Computed longitudinal speed of sound, mean nearest-neighbour distance and Debye temperature across crystals of space group Pm-3m

Calculated longitudinal speed of sound, mean nearest-neighbour distance and Debye temperature for 11 crystals of space group Pm-3m (PBEsol, Quantum ESPRESSO 7.5).

| crystal | longitudinal speed of sound (km/s) | mean nearest-neighbour distance (Å) | elastic Debye temperature (K) |
|---|---|---|---|
| Rb4BrF3 | 3.13 | 3.0544 | 188.9 |
| SrPb3S4 | 3.87 | 2.9561 | 242.8 |
| Ta3AlC | 4.39 | 2.3007 | 153.5 |
| K4H3F | 4.50 | 2.7368 | 323.9 |
| K3NaH4 | 4.73 | 2.7122 | 350.3 |
| Na8S3O | 5.30 | 2.6261 | 361.4 |
| KNa3F4 | 5.38 | 2.4373 | 419.7 |
| Li4HCl3 | 5.99 | 2.4634 | 486.8 |
| Hf3CdN4 | 6.07 | 2.2735 | 506.5 |
| Fe3PdN | 6.36 | 2.0555 | 507.6 |
| SrMg3O4 | 7.92 | 2.2811 | 686.8 |

The highest Debye temperature in the table is that of SrMg3O4 (686.8 K), the lowest that of Ta3AlC (153.5 K). Most crystals with a higher longitudinal speed of sound have a higher Debye temperature too, but the trend is not strict. Against the trend, Ta3AlC has a Debye temperature of 153.5 K, lower than the 188.9 K of Rb4BrF3, even though its longitudinal speed of sound of 4.39 km/s is higher than the 3.13 km/s of Rb4BrF3.